For this exercise, 10 point defects in crystals that contain hafnium were calculated with PET-OMat-S in UPET 0.3.1, and the table gives their outward shift of the neighbours and maximum shift of a host atom.

| crystal | crystal structure | defect | mean outward shift of neighbours (Å) | max. shift of a host atom (Å) |
|---|---|---|---|---|
| ZrHfFe4 | P-6m2 | Zr vacancy, cell of 35 atoms | -0.047 | 0.35 |
| BaHfS3 | I4/mcm | S vacancy (6-fold site), cell of 29 atoms | 0.271 | 0.27 |
| Hf2CoCu | P4/mmm | Hf vacancy, cell of 31 atoms | 0.166 | 0.26 |
| Hf2Nb2PC2N | I4/mmm | N-on-P antisite, cell of 32 atoms | -0.166 | 0.20 |
| HfTiTa2Si8 | Pm | Ta vacancy (site 1 of 2), cell of 23 atoms | -0.093 | 0.13 |
| Hf2TiCN2 | P3m1 | C vacancy, cell of 23 atoms | 0.086 | 0.12 |
| Hf4CN3 | I4/mmm | Hf vacancy (next to 2 C and 4 N), cell of 31 atoms | 0.073 | 0.10 |
| Hf3TiN4 | Pm-3m | Hf vacancy, cell of 31 atoms | 0.044 | 0.09 |
| ZrHf3C2N2 | Pm | N vacancy (next to 4 Hf and 2 Zr), cell of 31 atoms | 0.062 | 0.07 |
| HfN | I4/mmm | N vacancy, −1% biaxial strain in the (001) plane, cell of 31 atoms | 0.004 | 0.03 |

In this set, no crystal has an outward shift of the neighbours above that of the S vacancy in BaHfS3 (0.271 Å), and none has one below that of the N-on-P antisite in Hf2Nb2PC2N (-0.166 Å). For this set, the outward shift of the neighbours and the maximum shift of a host atom appear to be unrelated.